## Computed mean nearest-neighbour distance and surface energy of films that contain indium

This memo reports mean nearest-neighbour distance and surface energy for 8 films that contain indium. All values come from PET-OMAD-S calculations in UPET.

```
crystal             crystal structure   film  mean nearest-neighbour distance (Å)  surface energy (J/m²)
GaInO3(100)                      C2/m  6.4 Å                                1.915                   0.46
In4CdAs4S(11-20)                  R3m  6.5 Å                                2.580                   0.52
Al2InSbAs2(100)                  Imm2  4.2 Å                                2.489                   0.54
AlGa2In2As5(11-20)                R3m  8.4 Å                                2.495                   0.56
Ga2InP3(110)                   Cmc2_1  3.9 Å                                2.325                   0.62
ZnIn4P4S(11-20)                   R3m  6.2 Å                                2.449                   0.67
Al2Ga2InAs5(010)                   Cm  6.2 Å                                2.461                   0.68
LaInO3(100)                      Pnma  8.9 Å                                2.173                   0.87
```

LaInO3(100) tops the table in surface energy with 0.87 J/m². GaInO3(100) sits at the bottom with 0.46 J/m². The table shows no clear relation between the surface energy and the mean nearest-neighbour distance.